Calculated formation energy, band gap, mean nearest-neighbour distance and density are given for 7 crystals that contain caesium, using PBE as implemented in Quantum ESPRESSO.

| crystal | structure | formation energy (eV/atom) | band gap (eV) | mean nearest-neighbour distance (Å) | density (g/cm³) |
|---|---|---|---|---|---|
| CsCu3O2 | P-3m1 | −0.735 | 1.5 | 2.1252 | 4.47 |
| CsHgCl3 | cubic perovskite | −1.201 | 0.0 | 2.9242 | 4.64 |
| Cs2InBiBr5Cl | I4mm | −1.329 | 0.9 | 3.1140 | 4.05 |
| Cs3Na2Cl5 | P4/mmm | −1.799 | 4.3 | 3.3742 | 3.34 |
| Cs3K2Cl5 | P4/mmm | −1.939 | 4.9 | 3.4885 | 3.24 |
| Cs3Rb2Cl5 | P4/mmm | −1.954 | 4.9 | 3.5540 | 3.53 |
| CsCaLiF4 | P4/mmm | −3.040 | 4.5 | 2.3786 | 2.89 |

Where the density is higher, the formation energy is usually higher too. For CsHgCl3 and CsCu3O2, the trend is reversed: 4.64 g/cm³ against 4.47 g/cm³ in density, but −1.201 eV/atom against −0.735 eV/atom in formation energy, so the formation energy of CsHgCl3 is lower. Densities range from 2.89 g/cm³ for CsCaLiF4 to 4.64 g/cm³ for CsHgCl3.